## Effective electron mass, minimum direct gap and effective hole mass of crystals of space group Pnma

For 11 crystals of space group Pnma, the effective electron mass, minimum direct gap and effective hole mass were obtained from PBE calculations carried out in Quantum ESPRESSO 7.5, and the results are compiled below.

| crystal | electron mass (mₑ) | minimum direct gap (eV) | hole mass (mₑ) |
|---|---|---|---|
| Bi2Te3 | 0.186 | 0.7 | 0.283 |
| Bi2Se3 | 0.269 | 0.9 | 0.598 |
| Sr2ZnS3 | 0.369 | 2.4 | 0.635 |
| SrF2 | 0.484 | 7.0 | 2.263 |
| CaF2 | 0.532 | 7.5 | 2.333 |
| Ba2ZnS3 | 0.594 | 2.1 | 0.700 |
| BaCO3 | 0.594 | 4.4 | 2.306 |
| SrH2 | 0.621 | 3.9 | 3.692 |
| Sc2PbS4 | 0.699 | 1.8 | 0.643 |
| CaZrO3 | 0.847 | 4.0 | 0.886 |
| ZrPbS3 | 0.853 | 1.4 | 0.885 |

Crystals with a larger minimum direct gap tend to show a larger effective hole mass as well. An exception is provided by Sr2ZnS3 and ZrPbS3: Sr2ZnS3 has the larger minimum direct gap (2.4 eV against 1.4 eV), yet its effective hole mass is smaller (0.635 mₑ against 0.885 mₑ). A further exception was found for SrF2 and SrH2. The larger minimum direct gap was obtained for SrF2 (7.0 eV against 3.9 eV), yet its effective hole mass (2.263 mₑ) is smaller than that of SrH2 (3.692 mₑ).